### Surface energy and band gap across films that contain indium

The table below lists the surface energy and band gap of 9 films that contain indium, all calculated with PBEsol in Quantum ESPRESSO.

| crystal | crystal structure | film | surface energy (J/m²) | band gap (eV) |
|---|---|---|---|---|
| In2PN(100) | Pmn2_1 | 3.8 Å | 0.7 | 1.53 |
| ScInO3(100) | C2/m | 23.0 Å | 1.0 | 2.11 |
| Ga2InN3(10-10) | P-3m1 | 8.0 Å | 2.2 | 0.00 |
| InHg2(100) | I4/mmm | 3.7 Å | 0.5 | 0.00 |
| AlGaIn2O6(11-20) | R-3 | 5.3 Å | 0.9 | 1.56 |
| In2SeS(100) | Pmn2_1 | 4.0 Å | 0.2 | 1.23 |
| YSc3In2N6(100) | C2/m | 14.6 Å | 2.2 | 0.00 |
| GaIn2AsP2(11-20) | P3m1 | 8.2 Å | 0.6 | 1.16 |
| Al2Ga2InSb5(11-20) | R3m | 6.6 Å | 0.6 | 0.00 |

Comparing the band gap with the surface energy across the table, there is no clear pattern.